Calculated volume per atom, density of states near the Fermi level and density of crystals of four elements

Using VASP 6.6.1, we computed the volume per atom, density of states near the Fermi level and density of 9 crystals of four elements at the TPSS level. The results are listed in the table. The mean atomic mass is included for reference and is fixed by the formula, independent of the calculations.

\begin{tabular}{lrrrrr}
\hline
crystal & structure & volume per atom (Å³) & mean atomic mass (u) & DOS within 0.2 eV of the Fermi level (states/eV per atom) & density (g/cm³) \\
\hline
MgHg2AsP & P3m1 & 22.084 & 106.28 & 0.24 & 8.0 \\
Si2Ge2PbC & Imm2 & 21.806 & 70.11 & 0.34 & 5.3 \\
Li5HfAs2N & P4/mmm & 15.065 & 41.89 & 0.10 & 4.6 \\
ZrNbPb2O6 & P4/mmm & 14.064 & 69.45 & 0.33 & 8.2 \\
CoPtIr2Si4 & Pm & 13.788 & 93.85 & 0.25 & 11.3 \\
MnFeCoPt & P4mm & 12.915 & 91.20 & 0.63 & 11.7 \\
TiNbWN3 & Imm2 & 10.268 & 61.11 & 0.49 & 9.9 \\
TiNbVN3 & Imm2 & 9.886 & 38.96 & 0.49 & 6.5 \\
TiNbCrN3 & Imm2 & 9.879 & 39.13 & 0.53 & 6.6 \\
\hline
\end{tabular}

A larger volume per atom is, for most of the crystals, accompanied by a lower density of states near the Fermi level. This trend is not without exceptions. Si2Ge2PbC has a larger volume per atom than CoPtIr2Si4 (21.806 Å³ against 13.788 Å³), yet its density of states near the Fermi level is higher (0.34 states/eV per atom against 0.25 states/eV per atom). A mean density of states near the Fermi level of 0.50 states/eV per atom is found for the 3 crystals that contain titanium, and one of 0.32 states/eV per atom for all others.